Computed densities of states near the Fermi level of selected crystals that contain palladium

Calculations with PBE in ABINIT 10.8.3 were carried out for 10 crystals that contain palladium, and the resulting densities of states near the Fermi level are collected below. The geometries were taken from an earlier relaxation with PBEsol. The mean atomic mass is not a result of the calculations but follows from the formula. Some of the crystals considered exist only on paper. Calculations of this kind do not settle whether all of them can be made.

| crystal | DOS within 0.2 eV of the Fermi level (states/eV per atom) | mean atomic mass (u) |
|---|---|---|
| AuPd (R-3m) | 0.64 | 151.7 |
| PdPt3Si2Ge2 (Pm) | 0.25 | 111.6 |
| Pd4PtRuSi3 (Pm) | 0.39 | 89.6 |
| Ti3Pd5 (P4/mmm) | 0.67 | 84.5 |
| Ni3Pd3Si2Ge (P-6) | 0.25 | 69.3 |
| PdSi (P2_13) | 0.32 | 67.3 |
| Ni2PdPtSi4 (Pm) | 0.29 | 66.4 |
| Ni2PdIrSi4 (Pm) | 0.24 | 66.0 |
| CaPd2P2 (I4/mmm) | 0.36 | 63.0 |
| TiPdSi2 (Pmc2_1) | 0.43 | 52.6 |

For the crystals listed, the density of states near the Fermi level shows no clear dependence on the mean atomic mass. Among the 7 crystals that contain silicon, the density of states near the Fermi level averages 0.31 states/eV per atom, against 0.56 states/eV per atom among the others. The density of states near the Fermi level is highest for Ti3Pd5, with 0.67 states/eV per atom, and lowest for Ni2PdIrSi4, with 0.24 states/eV per atom.